**The lattice parameter a, minimum optical phonon frequency and maximum zone-centre phonon frequency without LO shift of crystals with the Heusler structure**

In this section we look at 11 crystals with the Heusler structure, whose lattice parameter a, minimum optical phonon frequency and maximum zone-centre phonon frequency without LO shift were calculated with MACE-MPA-0 in MACE 0.3.16 and are given in the table below.

| crystal | a (Å) | min. optical phonon at Γ (cm⁻¹) | max. phonon at Γ, no LO shift (cm⁻¹) |
|---|---|---|---|
| GaCoCu2 | 5.819 | 151.2 | 218.7 |
| LiInAg2 | 6.638 | 82.6 | 269.0 |
| CdFe2Hg | 6.420 | 78.3 | 171.7 |
| CuRh2Sn | 6.222 | 157.9 | 185.8 |
| AlCoAg2 | 6.243 | 120.1 | 238.2 |
| AlCo2W | 5.852 | 137.5 | 316.9 |
| LiCdAg2 | 6.633 | 82.3 | 259.0 |
| HfBe2Co | 5.771 | 131.6 | 510.2 |
| CoAg2Bi | 6.781 | 39.9 | 109.3 |
| FeNi2Ru | 5.826 | 136.3 | 192.0 |
| HfAu2Sn | 6.887 | 65.7 | 107.7 |

On the whole, crystals with a higher minimum optical phonon frequency tend to have a smaller lattice parameter a, although the trend is not without exceptions. Looking closely, CuRh2Sn and HfBe2Co do not fit the pattern. The minimum optical phonon frequency is 157.9 cm⁻¹ for CuRh2Sn and 131.6 cm⁻¹ for HfBe2Co, while the lattice parameter a is 6.222 Å for CuRh2Sn and 5.771 Å for HfBe2Co, so the lattice parameter a of CuRh2Sn is larger. Averaging over the 4 crystals that contain silver, we obtain a lattice parameter a of 6.574 Å, whereas the rest of the table gives 6.114 Å. The lattice parameter a is largest for HfAu2Sn, where it reaches 6.887 Å, and smallest for HfBe2Co, where it comes to 5.771 Å.